**Computed density of states near the Fermi level and defect formation energy for a set of germanium interstitials in crystals that contain germanium**

The table below lists the density of states near the Fermi level and defect formation energy of 9 germanium interstitials in crystals that contain germanium. All values were calculated with PBEsol in VASP.

| crystal | crystal structure | defect | DOS within 0.4 eV of the Fermi level (states/eV per atom) | defect formation energy (eV) |
|---|---|---|---|---|
| MgGeSbN | P3m1 | Ge interstitial, cell of 37 atoms | 0.143 | 0.9 |
| Si4Ge3C | Amm2 | Ge interstitial, cell of 33 atoms | 0.144 | 0.1 |
| Ge7C | P-3m1 | Ge interstitial, cell of 49 atoms | 0.149 | -0.7 |
| SiGe2Sn | R3m | Ge interstitial, cell of 29 atoms | 0.167 | 2.2 |
| Si3GeSn2 | P3m1 | Ge interstitial, cell of 25 atoms | 0.209 | 2.2 |
| SiGe | Iba2 | Ge interstitial, cell of 33 atoms | 0.257 | 2.3 |
| Ge3Sn | P-4m2 | Ge interstitial, cell of 33 atoms | 0.257 | 2.5 |
| Mo2SiGe3 | Pmc2_1 | Ge interstitial, cell of 25 atoms | 0.332 | 5.5 |
| Ba5Ge3 | P4/ncc | Ge interstitial, cell of 33 atoms | 0.646 | 1.5 |

Among these crystals, the density of states near the Fermi level is highest for the Ge interstitial in Ba5Ge3 and lowest for the Ge interstitial in MgGeSbN, with values of 0.646 states/eV per atom and 0.143 states/eV per atom respectively. The table suggests a connection between defect formation energy and density of states near the Fermi level. Crystals with a higher defect formation energy usually show a higher density of states near the Fermi level as well.

The trend does not hold for the Ge interstitial in SiGe and the Ge interstitial in Ba5Ge3. Although the defect formation energy of the Ge interstitial in SiGe is higher (2.3 eV compared with 1.5 eV), its density of states near the Fermi level of 0.257 states/eV per atom is lower than the 0.646 states/eV per atom of the Ge interstitial in Ba5Ge3. The same kind of deviation appears for the Ge interstitial in MgGeSbN and the Ge interstitial in Ge7C. The defect formation energy is higher for the Ge interstitial in MgGeSbN (0.9 eV) than for the Ge interstitial in Ge7C (-0.7 eV), and yet the Ge interstitial in MgGeSbN has the lower density of states near the Fermi level, 0.143 states/eV per atom compared with 0.149 states/eV per atom. In what follows, the defects carry no charge. Their energies assume that atoms are exchanged with the pure elements.